Results for crystals of space group Fm-3m: lattice parameter a and density of states near the Fermi level

This table collects lattice parameter a and density of states near the Fermi level for 13 crystals of space group Fm-3m, all obtained from r2SCAN-L calculations in VASP 6.6.1.

| crystal | a (Å) | DOS within 0.2 eV of the Fermi level (states/eV per atom) |
|---|---|---|
| Pt7Sn | 8.0340 | 1.170 |
| Au7Sn | 8.4341 | 0.290 |
| Ba2TiTaO6 | 8.1124 | 0.238 |
| Ge3Sn | 6.9739 | 0.615 |
| Ni3Sn | 5.9016 | 0.708 |
| YMg3 | 7.2445 | 0.442 |
| Pd3Sn | 6.4050 | 0.427 |
| Si3Sn | 6.6468 | 0.550 |
| SrMg3 | 7.6112 | 0.633 |
| LaMg3 | 7.4396 | 0.470 |
| TiCu3 | 5.9041 | 0.782 |
| Ag3Sn | 6.7803 | 0.230 |
| CaMg3 | 7.3771 | 0.556 |

For these crystals, the lattice parameter a is not a useful indicator of the density of states near the Fermi level. The lattice parameter a ranges from 5.9016 Å for Ni3Sn to 8.4341 Å for Au7Sn. Pt7Sn and Ba2TiTaO6 have nearly the same lattice parameter a (8.0340 Å and 8.1124 Å) but clearly different densities of states near the Fermi level (1.170 states/eV per atom and 0.238 states/eV per atom).